### Band gap, mean nearest-neighbour distance, effective electron mass and formation energy for crystals of four elements

The table below gives the band gap, mean nearest-neighbour distance, effective electron mass and formation energy of 10 crystals of four elements, which I calculated with PBEsol in VASP 6.6.1.

| crystal | band gap (eV) | mean nearest-neighbour distance (Å) | electron mass (mₑ) | formation energy (eV/atom) |
|---|---|---|---|---|
| Li4Sn2S5O (Cm) | 1.7 | 2.2537 | 0.4 | -1.030 |
| Na2BeSnS4 (I-4) | 2.3 | 2.3112 | 0.3 | -0.893 |
| Mg4Te2SeS (Pmm2) | 1.7 | 2.5806 | 0.2 | -1.035 |
| LaYSc2O6 (P-3m1) | 3.2 | 2.1052 | 0.9 | -3.587 |
| La2ScAlO6 (P2_1/c) | 4.3 | 2.0282 | 2.3 | -3.533 |
| BaCaZr2O6 (Imm2) | 3.7 | 2.1688 | 0.9 | -3.369 |
| GePb2Te2S (P3m1) | 0.5 | 2.9575 | 0.1 | -0.296 |
| BaCaZr2O6 (Cmmm) | 3.1 | 2.1972 | 0.5 | -3.331 |
| LiZnPS4 (I-4) | 2.6 | 2.1426 | 1.3 | -0.682 |
| CaHgAsI (Pmm2) | 1.1 | 2.7384 | 0.3 | -0.690 |

- Where the effective electron mass is larger, the mean nearest-neighbour distance tends to be smaller.
- LiZnPS4 and LaYSc2O6 go against this: LiZnPS4 has the larger effective electron mass of the two (1.3 mₑ against 0.9 mₑ), yet its mean nearest-neighbour distance is larger (2.1426 Å against 2.1052 Å).
- At the top end of effective electron mass is La2ScAlO6 with 2.3 mₑ. At the bottom end is GePb2Te2S with 0.1 mₑ.